None of the values below were measured. The effective hole mass and minimum direct gap of these 6 crystals that contain oxygen were calculated with r2SCAN+D4 in VASP. The structures themselves come from an earlier relaxation with r2SCAN. The mean atomic mass is not a result of the calculations. It follows directly from the chemical formula.

\begin{tabular}{lrrrr}
\hline
crystal & structure & mean atomic mass (u) & hole mass (mₑ) & minimum direct gap (eV) \\
\hline
SrCu2O2 & I4\_1/amd & 49.3 & 0.783 & 2.1 \\
Ba2Bi2O5 & P2\_1/c & 85.8 & 1.462 & 2.4 \\
CaCu2O2 & I4\_1/amd & 39.8 & 0.620 & 1.7 \\
SrCaC2O6 & Pmc2\_1 & 24.8 & 3.969 & 5.5 \\
Al2SiO5 & P-1 & 20.3 & 2.407 & 6.8 \\
AlInCu2O4 & P2/m & 41.6 & 1.181 & 1.5 \\
\hline
\end{tabular}

- Looking at effective hole mass alone, SrCaC2O6 leads with 3.969 mₑ, and CaCu2O2 trails with 0.620 mₑ.
- As a rule, effective hole mass and minimum direct gap rise together in this table.
- Not every pair fits. With an effective hole mass of 3.969 mₑ, SrCaC2O6 is ahead of Al2SiO5 at 2.407 mₑ, but its minimum direct gap of 5.5 eV is smaller than the 6.8 eV of Al2SiO5.
- On average, the effective hole mass comes to 0.861 mₑ for the 3 crystals that contain copper, and to 2.613 mₑ for the rest.